**Crystals that contain tungsten, formation energy and volume per atom**

The table lists formation energy and volume per atom for 12 crystals that contain tungsten, calculated with MACE-MPA-0+D3(BJ) in MACE.

```
crystal,structure,formation energy (eV/atom),volume per atom (Å³)
W2SeS3,P-6m2,-0.85,18.54
WMo3Se8,Imm2,-0.68,20.49
WMo3Se4S4,R3m,-0.82,18.73
W2TeS3,Imm2,-0.68,19.59
W3MoSe8,Pmm2,-0.63,20.67
WMoTe4,P-6m2,-0.18,24.53
WMo3Se4S4,Cm,-0.82,19.03
W3MoS8,Pmm2,-0.97,17.95
W3MoTe4Se4,Cm,-0.36,22.59
WTeSe,R3m,-0.33,21.98
W2Mo2SeS7,Pm,-0.93,18.04
WMoS4,Pmmn,-0.97,17.97
```

The table shows a tendency toward a larger volume per atom in crystals with a higher formation energy. WTeSe and W3MoTe4Se4 depart from this. The formation energy of WTeSe is higher (−0.33 eV/atom against −0.36 eV/atom), but its volume per atom is smaller (21.98 Å³ against 22.59 Å³). The volume per atom of WMoTe4, 24.53 Å³, is the largest in the table. That of W3MoS8, 17.95 Å³, is the smallest.